Here we look at 6 crystals of space group Immm. Their transverse speed of sound, density and formation energy were calculated in VASP with LDA, and the table below shows the results.

| crystal | transverse speed of sound (km/s) | density (g/cm³) | formation energy (eV/atom) |
|---|---|---|---|
| MgAg2 | 1.86 | 8.0 | -0.203 |
| TaNb2CN2 | 3.92 | 10.7 | -1.160 |
| Mg4CdO5 | 4.63 | 4.9 | -2.701 |
| Mg4ZnO5 | 5.25 | 4.4 | -2.835 |
| Hf2GeSnO8 | 3.56 | 8.2 | -2.969 |
| CaMg4O5 | 5.65 | 3.6 | -3.109 |

The transverse speed of sound is highest for CaMg4O5, at 5.65 km/s, and lowest for MgAg2, at 1.86 km/s. If you plot the density against the transverse speed of sound, most points follow a falling trend, so a higher transverse speed of sound usually means a lower density. You can see an exception in TaNb2CN2 and MgAg2: TaNb2CN2 has the higher transverse speed of sound of the two, 3.92 km/s compared with 1.86 km/s, and still its density (10.7 g/cm³) is higher than that of MgAg2 (8.0 g/cm³).